The distance to the site's neighbours and change in volume per atom of 16 point defects in crystals that contain indium were obtained from PBEsol calculations run in VASP 6.6.1, and the results are tabulated here.

| crystal | crystal structure | defect | mean distance to neighbours (Å) | change in volume (%) |
|---|---|---|---|---|
| In3AsP2 | P3m1 | 16.7% Zn | 2.446 | −4.329 |
| Ga2InSb3 | P3m1 | 8.33% Si | 2.514 | −2.632 |
| InAs | zinc blende | Zn-doped, cell of 32 atoms | 2.461 | −1.684 |
| Ga5InSb5P | Pmm2 | 10% Si | 2.472 | −0.467 |
| In2SbP | R3m | 25% Si | 2.571 | 0.170 |
| Al3Ga2InAs6 | Cm | Ge-doped, cell of 24 atoms | 2.532 | 1.085 |
| Y2Sc4InN7 | I4mm | 12.5% Sn | 2.350 | 1.091 |
| Sc3AlInN5 | I4mm | 10% C | 2.284 | 1.160 |
| GaIn2P3 | P3m1 | 16.7% Si | 2.509 | 1.303 |
| In4As3P | Amm2 | 6.25% Pb | 2.751 | 1.406 |
| Al3InN4 | Pm | 12.5% C | 2.017 | 1.452 |
| AlGa2In3P6 | P3m1 | 16.7% Ge | 2.642 | 1.615 |
| Sc5InN6 | P-3m1 | 4.17% Si | 2.440 | 2.629 |
| AlGa3In2N6 | P3m1 | 16.7% Cd | 2.191 | 2.748 |
| AlInP2 | R3m | 25% Ge, −2.4% biaxial strain in the (0001) plane | 2.598 | 3.759 |
| GaIn4As3P2 | R3m | 25% Te | 2.896 | 5.044 |

- The largest change in volume per atom in the table, 5.044 %, was found for GaIn4As3P2 with 25% Te. The smallest, −4.329 %, was found for In3AsP2 with 16.7% Zn.
- Sorting the crystals by change in volume per atom did not bring the distances to the site's neighbours into any clear order.
- Of the crystals in the table, 3 contain antimony. Their change in volume per atom averaged −0.976 %, whereas the others averaged 1.329 %.